# Results for crystals that contain bismuth: effective electron mass, effective hole mass and minimum direct gap

Each row below is one of 6 crystals that contain bismuth, with its effective electron mass, effective hole mass and minimum direct gap as calculated by FLEUR MaX-R8.1 using PBEsol. The structures used here were relaxed beforehand with r2SCAN.

| crystal | structure | electron mass (mₑ) | hole mass (mₑ) | minimum direct gap (eV) |
|---|---|---|---|---|
| GaAg2BiO4 | P-3m1 | 0.370 | 1.662 | 1.604 |
| ZrCoBi | half-Heusler | 1.655 | 1.192 | 1.718 |
| VFeBi | half-Heusler | 0.583 | 1.111 | 0.980 |
| TiCoBi | half-Heusler | 2.095 | 0.661 | 1.601 |
| CsMgBi | P4/nmm | 0.072 | 0.407 | 0.523 |
| HfCoBi | half-Heusler | 1.462 | 0.384 | 1.309 |

Looking at minimum direct gap and effective hole mass side by side, most crystals with a larger minimum direct gap also show a larger effective hole mass. One exception is ZrCoBi. Its minimum direct gap is larger than that of GaAg2BiO4 (1.718 eV against 1.604 eV), yet its effective hole mass is smaller (1.192 mₑ against 1.662 mₑ). Take TiCoBi 1.601 eV, ZrCoBi 1.718 eV, HfCoBi 1.309 eV: a single element moves down its group, and the minimum direct gap does not follow a steady trend along the way. Averaged over the 3 crystals that contain cobalt, the minimum direct gap is 1.543 eV. For the remaining crystals it is 1.036 eV.